Calculated minimum optical phonon frequency and elastic constant C44 for 11 crystals of space group I4_1/amd follow. Method: MACE-MPA-0, program: MACE. The mean atomic mass column comes from the chemical formula, not from the calculations.

| crystal | min. optical phonon at Γ (cm⁻¹) | C44 (GPa) | mean atomic mass (u) |
|---|---|---|---|
| CsReS4 | -29.08 | 7.29 | 75 |
| BaLi4N2 | 49.85 | 13.08 | 28 |
| TiV | -137.50 | 15.77 | 49 |
| BaLi2O2 | -49.37 | 26.33 | 37 |
| CoPdSi4 | 91.97 | 26.87 | 46 |
| CaLi4N2 | 92.43 | 27.14 | 14 |
| LaNO4 | 105.65 | 28.42 | 36 |
| CoRuSi4 | 15.00 | 29.34 | 45 |
| SnO2 | 124.63 | 32.20 | 50 |
| CoPtSi4 | 86.65 | 45.27 | 61 |
| TaGaO4 | 130.83 | 67.56 | 52 |

A higher minimum optical phonon frequency generally goes with a higher elastic constant C44, though not in every case. Compare CoPdSi4 and CoRuSi4: minimum optical phonon frequency is 91.97 cm⁻¹ and 15.00 cm⁻¹, elastic constant C44 is 26.87 GPa and 29.34 GPa. So CoPdSi4 has the higher minimum optical phonon frequency but the lower elastic constant C44. Mean elastic constant C44: 38.63 GPa for the 4 crystals that contain oxygen, 23.54 GPa for the rest. TaGaO4 has the highest elastic constant C44, 67.56 GPa. CsReS4 has the lowest, 7.29 GPa.

In the phonon frequency table, a negative value marks an imaginary frequency, so the structure is not stable as given.